Calculated density of states near the Fermi level and maximum atomic spin moment of crystals that contain iron

This table gives 7 crystals that contain iron and their density of states near the Fermi level and maximum atomic spin moment. All values come from PBE calculations run in CP2K. Structure relaxation was done earlier, with PBEsol.

\begin{tabular}{lrrr}
\hline
crystal & structure & DOS within 0.2 eV of the Fermi level (states/eV per atom) & max. spin moment of an atom (μB) \\
\hline
LaFeAsO & P4/nmm & 0.49 & 0.000 \\
FeMoB2 & Pmc2\_1 & 0.54 & 1.802 \\
CaMnFeP2 & I-4m2 & 0.71 & 0.911 \\
InFeMo & I4mm & 0.72 & 1.768 \\
Fe4CoNi3 & I4/mmm & 0.77 & 2.707 \\
Fe5Ni & Cmmm & 0.99 & 2.486 \\
FeCu2MoSb2 & P4mm & 1.42 & 0.000 \\
\hline
\end{tabular}

The density of states near the Fermi level does not follow the maximum atomic spin moment in any clear way here.